# Distance to the site's neighbours and change in volume per atom of point defects in crystals that contain molybdenum

Using VASP, the distance to the site's neighbours and change in volume per atom were calculated at the r2SCAN+rVV10 level for 16 point defects in crystals that contain molybdenum, and the values are summarised in the following table.

```
crystal,crystal structure,defect,mean distance to neighbours (Å),change in volume (%)
Mo4Te7S,P3m1,14.3% Cl,2.6174,-3.076
NbMoTe2Se2,P-6m2,"Cl-doped, cell of 24 atoms",2.4826,-2.748
MoSeS,R3m,25% Cl,2.5064,-1.935
MoTeSe,P6_3mc,12.5% Sb,2.7678,-0.999
WMoTeSe3,P3m1,"V-doped, cell of 24 atoms",2.4998,-0.694
NbMoSe2S2,P-6m2,"V-doped, cell of 24 atoms",2.4862,0.003
TaMoTeSe3,P3m1,"Nb-doped, cell of 24 atoms",2.6002,0.017
ZrMoS4,P-6m2,6.25% As,2.7266,0.061
Mo4Te5S3,Cm,"Sb-doped, cell of 24 atoms",2.7414,0.139
VMo3Te6S2,Pmm2,16.7% Bi,2.8913,0.414
Mo2Te3S,Imm2,16.7% Bi,2.8995,0.609
NbW2MoSi8,Cmmm,12.5% Ga,2.6638,1.671
WMoSe2S2,P3m1,"Bi-doped, cell of 36 atoms",2.8764,2.216
Mo,bcc,6.25% Sr,2.8241,3.373
TaReMo2S8,Imm2,12.5% Sb,2.7818,4.984
MoSe2,P6_3/mmc,25% Ca,2.8825,5.629
```

The largest change in volume per atom in the table is that of MoSe2 with 25% Ca (5.629 %), and the smallest is that of Mo4Te7S with 14.3% Cl (-3.076 %). Broadly speaking, the distance to the site's neighbours follows the change in volume per atom: where one is larger, the other is usually larger.

This tendency is not without exceptions. V-doped NbMoSe2S2 has a larger change in volume per atom than Mo4Te7S with 14.3% Cl (0.003 % against -3.076 %), yet its distance to the site's neighbours is smaller (2.4862 Å against 2.6174 Å). Another departure from the tendency concerns TaReMo2S8 with 12.5% Sb and VMo3Te6S2 with 16.7% Bi, with change in volume per atom values of 4.984 % and 0.414 % and distance to the site's neighbours values of 2.7818 Å and 2.8913 Å, respectively, so that the larger change in volume per atom is here accompanied by the smaller distance to the site's neighbours. The mean change in volume per atom is -0.792 % for the 8 crystals that contain tellurium and 2.000 % for those that do not.